**Calculated values of defect formation energy and outward shift of the neighbours for a set of point defects in crystals that contain oxygen**

This table collects 15 point defects in crystals that contain oxygen. Their defect formation energy and outward shift of the neighbours were calculated with SIESTA 5.4.2 at the PW91 level.

```
crystal     crystal structure                                               defect  defect formation energy (eV)  mean outward shift of neighbours (Å)
SrMoO4                 I4_1/a                         Sr vacancy, cell of 23 atoms                          11.2                                  0.10
MgCO3                    R-3c                         Mg vacancy, cell of 39 atoms                           9.2                                  0.12
SnO2                 P4_2/mnm                         Sn vacancy, cell of 23 atoms                           6.2                                  0.05
ZrHfO4                  P-4m2           O vacancy (next to 2 Zr), cell of 23 atoms                           6.0                                 -0.07
CaMgZnO3                 P3m1                         Zn vacancy, cell of 23 atoms                           5.5                                  0.28
MgZnO2                   R-3m                         Zn vacancy, cell of 27 atoms                           5.5                                  0.14
Ti3WO8                   Cmmm            O vacancy (site 2 of 3), cell of 23 atoms                           5.4                                  0.35
TiO2                 P4_2/mnm                         Ti vacancy, cell of 23 atoms                           5.0                                  0.21
Ba3ZrRu2O9           P6_3/mmc                         Ru vacancy, cell of 29 atoms                           4.3                                  0.11
MgZn5O6                  P3m1            O vacancy (site 1 of 6), cell of 35 atoms                           4.1                                 -0.21
HfSnO4                   Cmmm  O vacancy (next to 1 Hf and 2 Sn), cell of 23 atoms                           3.9                                 -0.06
LiPbIO                   C2/m                          I vacancy, cell of 23 atoms                           3.3                                  0.37
KNa2AuO2                 Pnnm                          K vacancy, cell of 23 atoms                           2.8                                  0.15
WMoO6                    P4mm                   Mo-on-W antisite, cell of 32 atoms                           1.0                                  0.00
Mg2ZnCdO4                P3m1                  Mg-on-Cd antisite, cell of 32 atoms                          -3.4                                 -0.17
```

The largest outward shift of the neighbours in this set belongs to the I vacancy in LiPbIO (0.37 Å). The smallest belongs to the O vacancy in MgZn5O6 (-0.21 Å). Knowing the outward shift of the neighbours of a crystal here tells you little about its defect formation energy.

These are neutral defects, and the energies assume atoms are exchanged with the pure elements.